Each row holds one of 15 films that contain aluminium. The columns give surface energy, electron affinity, ionisation energy and band gap. The values come from calculations with PBE in VASP 6.6.1.

```
crystal,crystal structure,film,surface energy (J/m²),electron affinity (eV),ionisation energy (eV),band gap (eV)
AlGa2P3(010),Imm2,5.8 Å,0.78,5.101,5.6,0.5
Al6As5P(010),Cm,6.0 Å,0.77,5.038,5.4,0.4
AlGa2In2As5(11-20),R3m,6.3 Å,0.53,4.608,5.1,0.4
AlGaAsN(11-20),R3m,7.2 Å,0.22,4.591,5.0,0.4
Al4SbAs3(010),Cm,10.4 Å,0.62,4.449,5.2,0.7
AlInBAs3(11-20),P3m1,7.9 Å,0.27,4.213,5.0,0.8
Ga3AlN4(010),Cm,4.8 Å,1.86,4.157,5.5,1.4
AlGa3Sb2As2(11-20),P3m1,10.5 Å,0.40,3.955,4.8,0.9
Al2TeC(11-20),R3m,9.2 Å,0.39,3.946,4.4,0.5
AlB2N3(100),I-4m2,8.2 Å,1.94,3.876,5.4,1.5
AlAs(10-10),wurtzite,10.5 Å,0.62,3.775,5.3,1.6
GaAlN2(100),Pca2_1,11.0 Å,1.84,3.587,5.6,2.1
Al2Ga2PN3(110),Fmm2,9.5 Å,1.74,3.544,4.5,0.9
ScAlGaN3(11-20),P3m1,7.6 Å,2.27,3.259,4.1,0.9
ScAlN2(110),P4/mmm,6.4 Å,0.99,2.452,3.6,1.2
```

The electron affinity is largest for AlGa2P3(010) (5.101 eV). It is smallest for ScAlN2(110) (2.452 eV). A larger band gap mostly goes with a smaller electron affinity. This is a tendency, not a strict rule. The tendency fails for AlB2N3(100) and ScAlGaN3(11-20). The band gap is 1.5 eV for AlB2N3(100) and 0.9 eV for ScAlGaN3(11-20). The electron affinity is 3.876 eV for AlB2N3(100) and 3.259 eV for ScAlGaN3(11-20), so that of AlB2N3(100) is larger. Ga3AlN4(010) and Al2Ga2PN3(110) likewise run against the tendency. The band gap of Ga3AlN4(010), 1.4 eV, is larger than that of Al2Ga2PN3(110), 0.9 eV. The electron affinity of Ga3AlN4(010), 4.157 eV, is still larger than that of Al2Ga2PN3(110), 3.544 eV.